Computed band gaps for crystals of space group R3m

This report covers 7 crystals of space group R3m. Their band gaps were obtained from LDA calculations carried out in GPAW 26.7.0 and are given in the following table. Structural relaxation had been carried out in advance with rVV10, and the resulting geometries were used as given. It should be stated that the mean atomic mass follows from the formula alone and is not a calculated quantity.

```
crystal	mean atomic mass (u)	band gap (eV)
WO2	72	0.88
WTe2	146	0.86
WSe2	114	0.95
SnBiSbS4	83	0.36
WS2	83	0.95
SnBiSbTe4	137	0.20
TiTe2	101	0.00
```

The data do not show any evident connection between the band gap and the mean atomic mass. Taking separately the 4 crystals that contain tungsten, one obtains a mean band gap of 0.91 eV. The other crystals give a mean of 0.19 eV. The series WO2 0.88 eV, WS2 0.95 eV, WSe2 0.95 eV, WTe2 0.86 eV differs only in one element, taken from successive rows of the same group. Its band gap, however, does not vary monotonically.

Band gaps calculated with LDA are usually smaller than measured ones.